### Computed mean nearest-neighbour distance and band gap of selected crystals that contain iodine

For 12 crystals that contain iodine, the mean nearest-neighbour distance and band gap were calculated with CP2K at the PBE level. The results are given in the table. The mean atomic mass was determined from the formula of each crystal, not from the calculations.

\begin{tabular}{lrrrr}
\hline
crystal & structure & mean atomic mass (u) & mean nearest-neighbour distance (Å) & band gap (eV) \\
\hline
CuRh2P2I2 & F-43m & 83.59 & 2.4255 & 0.00 \\
Na2CuSbI6 & P4/m & 99.27 & 3.0260 & 0.00 \\
Ca2SbI & P3m1 & 82.20 & 3.1212 & 1.64 \\
Na3IO & Pm-3m & 42.37 & 2.5767 & 1.94 \\
Sn2SbI & P4/mmm & 121.52 & 3.2143 & 0.00 \\
Cs2IBr & R-3m & 118.16 & 3.7921 & 3.82 \\
Ti2IN & P-6m2 & 59.16 & 2.4117 & 0.00 \\
LiBiI4 & Imma & 120.59 & 3.0805 & 1.60 \\
Rb3ScI6 & Fm-3m & 106.28 & 3.2753 & 2.35 \\
Cs2HfI6 & Fm-3m & 133.97 & 3.1695 & 2.19 \\
Sc3C2I & P-3m1 & 47.63 & 2.4360 & 0.28 \\
NaAg4I5 & C2/m & 108.90 & 3.0881 & 1.29 \\
\hline
\end{tabular}

The largest mean nearest-neighbour distance in the table is found for Cs2IBr (3.7921 Å), and the smallest for Ti2IN (2.4117 Å). A tendency is observed for the mean nearest-neighbour distance to be larger where the mean atomic mass is higher. A departure from this tendency is seen for LiBiI4 and Rb3ScI6. Although the mean atomic mass of LiBiI4 (120.59 u) is higher than that of Rb3ScI6 (106.28 u), its mean nearest-neighbour distance is smaller, at 3.0805 Å against 3.2753 Å. For CuRh2P2I2 and Ca2SbI, the mean atomic mass is nearly identical (83.59 u and 82.20 u), but the mean nearest-neighbour distance differs markedly (2.4255 Å and 3.1212 Å).